Each row is one of 17 crystals of space group Pnnm, with its shear modulus, band gap and transverse speed of sound as calculated with PBEsol in the unnamed code.

| crystal | shear modulus (GPa) | band gap (eV) | transverse speed of sound (km/s) |
|---|---|---|---|
| HfMoN2 | 190 | 0.0 | 4.0 |
| W2C | 182 | 0.0 | 3.3 |
| MgNb2S4 | 59 | 0.4 | 3.6 |
| TiMoN2 | 215 | 0.0 | 5.4 |
| NbMoN2 | 199 | 0.0 | 4.7 |
| Co2C | 119 | 0.0 | 3.8 |
| CaBr2 | 10 | 4.5 | 1.7 |
| Rh2B | 67 | 0.0 | 2.6 |
| InSe | 19 | 0.3 | 1.7 |
| PtGe2 | 58 | 0.0 | 2.3 |
| NiSe2 | 36 | 0.0 | 2.3 |
| OsP2 | 164 | 0.8 | 4.1 |
| CaF2 | 24 | 6.8 | 2.9 |
| MgCl2 | 22 | 4.8 | 3.0 |
| FeP2 | 167 | 0.4 | 5.6 |
| CaI2 | 9 | 3.3 | 1.4 |
| PtSi2 | 71 | 0.0 | 2.8 |

If we look down the shear modulus column, TiMoN2 has the highest shear modulus, 215 GPa, while CaI2 has the lowest shear modulus, 9 GPa. As a rough rule in this table, a higher transverse speed of sound goes along with a higher shear modulus, with some exceptions. Take MgCl2 and Rh2B, though. The transverse speed of sound of MgCl2 is higher, 3.0 km/s to 2.6 km/s, but its shear modulus, at 22 GPa, is lower than the 67 GPa of Rh2B. The 3 crystals that contain molybdenum have a mean shear modulus of 201 GPa, and the rest a mean of 72 GPa.